HSE06 calculations in VASP supplied the maximum atomic spin moments of the 13 crystals that contain vanadium in the following table. Structural relaxation preceded these calculations and was done with r2SCAN. Mean atomic masses were obtained from the formulae rather than computed.

```
crystal,structure,mean atomic mass (u),max. spin moment of an atom (μB)
VMnCuF6,P4_2nm,31.5,4.64
LiVMnF6,P4_2nm,25.2,4.63
V2O3,R-3c,30.0,1.90
VGaO3,R3c,33.7,1.88
TaVO4,I4_1md,49.3,1.85
VPtSi,Pnma,91.4,1.33
BaVO3,cubic perovskite,47.3,1.11
MgVN2,P6_3/mmc,25.8,1.06
VO2,rutile,27.6,1.02
V2WMoO10,P-4,38.7,1.02
TiVO4,P2_1/c,27.1,0.99
TiVO4,I4_1md,27.1,0.99
Ba2TiVO6,P4/mmm,46.9,0.95
```

No crystal in the table exceeds VMnCuF6 in maximum atomic spin moment (4.64 μB), and none falls below Ba2TiVO6 (0.95 μB). As far as this table goes, the maximum atomic spin moment does not follow the mean atomic mass in any clear way. Dividing the table by whether the crystals contain oxygen gives a mean maximum atomic spin moment of 1.30 μB for the 9 that do and 2.92 μB for those that do not.